### Comparison of crystals of space group R3m by band gap, density of states near the Fermi level and volume per atom

We calculated the band gap, density of states near the Fermi level and volume per atom for 7 crystals of space group R3m using r2SCAN in GPAW, and the results are gathered in the table. The mean atomic mass is not a calculated result. It follows directly from the chemical formula.

```
crystal     band gap (eV)  DOS within 0.2 eV of the Fermi level (states/eV per atom)  volume per atom (Å³)  mean atomic mass (u)
TiAlCN                0.0                                                        0.0                 9.473                 25.22
Li4NiHg2Sn            0.0                                                        0.3                16.599                 75.79
ZrCoSi2Ge2            0.0                                                        0.3                16.320                 58.60
Ti2CoRuSb2            0.0                                                        0.8                17.933                 83.21
TiMoSiC               0.0                                                        0.7                13.036                 45.98
Si3Ge3PbC             0.0                                                        0.1                20.134                 65.17
TaCoSi2Ge2            0.0                                                        0.3                15.468                 73.55
```

Looking down the table, you will see that a higher mean atomic mass mostly comes with a larger volume per atom, although not in every case. There are exceptions, Si3Ge3PbC among them. Its volume per atom (20.134 Å³) is larger than that of Li4NiHg2Sn (16.599 Å³), while its mean atomic mass (65.17 u) is lower than that of Li4NiHg2Sn (75.79 u).